For 15 films that contain tungsten, the work function and density of states near the Fermi level were determined by calculation. The method was r2SCAN and the code was VASP. The crystal structures had previously been relaxed with PBE.

```json
[
  {"crystal": "ZrWN2(11-20)", "crystal structure": "P-6m2", "film": "7.3 Å", "work function (eV)": 2.77, "DOS within 0.2 eV of the Fermi level (states/eV per atom)": 0.29},
  {"crystal": "W3Si4Ge2(100)", "crystal structure": "Fmm2", "film": "6.9 Å", "work function (eV)": 4.36, "DOS within 0.2 eV of the Fermi level (states/eV per atom)": 0.56},
  {"crystal": "TaWN2(11-20)", "crystal structure": "P-6m2", "film": "5.8 Å", "work function (eV)": 4.61, "DOS within 0.2 eV of the Fermi level (states/eV per atom)": 0.57},
  {"crystal": "WSiGe(100)", "crystal structure": "Cmmm", "film": "7.0 Å", "work function (eV)": 4.40, "DOS within 0.2 eV of the Fermi level (states/eV per atom)": 0.58},
  {"crystal": "W3Si5Ge(010)", "crystal structure": "Fmm2", "film": "6.9 Å", "work function (eV)": 4.34, "DOS within 0.2 eV of the Fermi level (states/eV per atom)": 0.62},
  {"crystal": "ZrWC(11-20)", "crystal structure": "P3m1", "film": "7.9 Å", "work function (eV)": 3.29, "DOS within 0.2 eV of the Fermi level (states/eV per atom)": 0.64},
  {"crystal": "VWN2(100)", "crystal structure": "Imm2", "film": "5.7 Å", "work function (eV)": 4.59, "DOS within 0.2 eV of the Fermi level (states/eV per atom)": 0.64},
  {"crystal": "WPb2(0001)", "crystal structure": "P6_222", "film": "12.7 Å", "work function (eV)": 4.17, "DOS within 0.2 eV of the Fermi level (states/eV per atom)": 0.67},
  {"crystal": "PtW(001)", "crystal structure": "Pmma", "film": "19.9 Å", "work function (eV)": 5.21, "DOS within 0.2 eV of the Fermi level (states/eV per atom)": 0.67},
  {"crystal": "HfWO4(010)", "crystal structure": "Cmmm", "film": "14.0 Å", "work function (eV)": 3.61, "DOS within 0.2 eV of the Fermi level (states/eV per atom)": 0.71},
  {"crystal": "IrW(001)", "crystal structure": "Pmma", "film": "9.7 Å", "work function (eV)": 5.15, "DOS within 0.2 eV of the Fermi level (states/eV per atom)": 0.82},
  {"crystal": "W2Mo(100)", "crystal structure": "C2/m", "film": "9.5 Å", "work function (eV)": 4.00, "DOS within 0.2 eV of the Fermi level (states/eV per atom)": 0.97},
  {"crystal": "TaW(100)", "crystal structure": "Cmmm", "film": "8.1 Å", "work function (eV)": 3.96, "DOS within 0.2 eV of the Fermi level (states/eV per atom)": 1.02},
  {"crystal": "W3MoSi8(010)", "crystal structure": "Cmmm", "film": "3.9 Å", "work function (eV)": 4.58, "DOS within 0.2 eV of the Fermi level (states/eV per atom)": 1.03},
  {"crystal": "TaW2(10-10)", "crystal structure": "CdI2 type", "film": "3.9 Å", "work function (eV)": 4.41, "DOS within 0.2 eV of the Fermi level (states/eV per atom)": 1.07}
]
```

Values of the work function range from 2.77 eV for ZrWN2(11-20) to 5.21 eV for PtW(001). Comparison of the work function with the density of states near the Fermi level reveals no consistent trend across these crystals. For W3Si5Ge(010) and TaW2(10-10), the work function differs only slightly (4.34 eV versus 4.41 eV), while the density of states near the Fermi level differs clearly (0.62 states/eV per atom versus 1.07 states/eV per atom).